We calculated the density and lattice parameter a of 17 crystals of the Cu3Au type. The method was PET-OMat-S, and the runs were done in UPET. Keep in mind that the mean atomic mass is not computed. It is fixed by the formula.

<table>
<tr><th>crystal</th><th>density (g/cm³)</th><th>a (Å)</th><th>mean atomic mass (u)</th></tr>
<tr><td>FeAu3</td><td>15.94</td><td>4.0689</td><td>161.7</td></tr>
<tr><td>Ta3Sn</td><td>14.54</td><td>4.2276</td><td>165.4</td></tr>
<tr><td>Cd3Mo</td><td>9.44</td><td>4.2400</td><td>108.3</td></tr>
<tr><td>AgMo3</td><td>10.33</td><td>3.9919</td><td>98.9</td></tr>
<tr><td>MgHg3</td><td>11.07</td><td>4.5456</td><td>156.5</td></tr>
<tr><td>MgAg3</td><td>8.05</td><td>4.1564</td><td>87.0</td></tr>
<tr><td>CoAu3</td><td>16.31</td><td>4.0446</td><td>162.5</td></tr>
<tr><td>YNi3</td><td>7.74</td><td>3.8459</td><td>66.2</td></tr>
<tr><td>Cd3Pd</td><td>9.53</td><td>4.2601</td><td>110.9</td></tr>
<tr><td>FeIr3</td><td>18.87</td><td>3.8179</td><td>158.1</td></tr>
<tr><td>HfRh3</td><td>13.25</td><td>3.9381</td><td>121.8</td></tr>
<tr><td>Nb3Ag</td><td>8.84</td><td>4.1717</td><td>96.6</td></tr>
<tr><td>Fe3Ag</td><td>8.53</td><td>3.7705</td><td>68.9</td></tr>
<tr><td>Ni3P</td><td>8.12</td><td>3.4855</td><td>51.8</td></tr>
<tr><td>Ni3Ge</td><td>9.09</td><td>3.5683</td><td>62.2</td></tr>
<tr><td>LiGa3</td><td>5.30</td><td>4.0751</td><td>54.0</td></tr>
<tr><td>NiCu3</td><td>9.01</td><td>3.5812</td><td>62.3</td></tr>
</table>

FeIr3 has the highest density here, 18.87 g/cm³. LiGa3 has the lowest, 5.30 g/cm³. Now compare the density with the mean atomic mass. Crystals whose density is higher mostly have a higher mean atomic mass too. This is a tendency, not a strict rule.

Not every pair follows this. For Ni3Ge, the density is 9.09 g/cm³, above the 8.05 g/cm³ of MgAg3. But the mean atomic mass of Ni3Ge is 62.2 u, which is lower than the 87.0 u of MgAg3. Compare MgAg3 with Ni3Ge. The atoms of MgAg3 weigh more on average. But they have more room each: 17.95 Å³ versus 11.36 Å³. Since density is mass per atom over volume per atom, that volume wins out. So MgAg3 ends up less dense. Look at the 3 crystals that contain iron. On average their density is 14.45 g/cm³. For the rest it is 10.04 g/cm³.